For 10 crystals of three elements, we calculated densities of states near the Fermi level with PBEsol as implemented in FLEUR, and the results are collected below. The crystal structures had been relaxed beforehand, using PBE. The mean atomic mass column is not a result of the calculations but follows from the formula.

```
crystal    structure  DOS within 0.2 eV of the Fermi level (states/eV per atom)  mean atomic mass (u)
Zr2Co3Os        R-3m                                                      1.183                  91.6
YAlNi          P-62m                                                      0.774                  58.2
VMoS2          P-3m1                                                      0.744                  52.8
Ga3Au3Bi2       Pmm2                                                      0.443                 152.3
Pt2SiGe       P2_1/m                                                      0.264                 122.7
Ti2NbN3        P-3m1                                                      0.448                  38.4
MoSiC2         P-4m2                                                      0.686                  37.0
Hf2Ni2Sn      P4/mbm                                                      0.428                 118.6
HgPtPb4         I422                                                      0.410                 204.1
CoNi2Si6      I4/mmm                                                      0.168                  38.3
```

Knowing the mean atomic mass of a crystal here tells you little about its density of states near the Fermi level.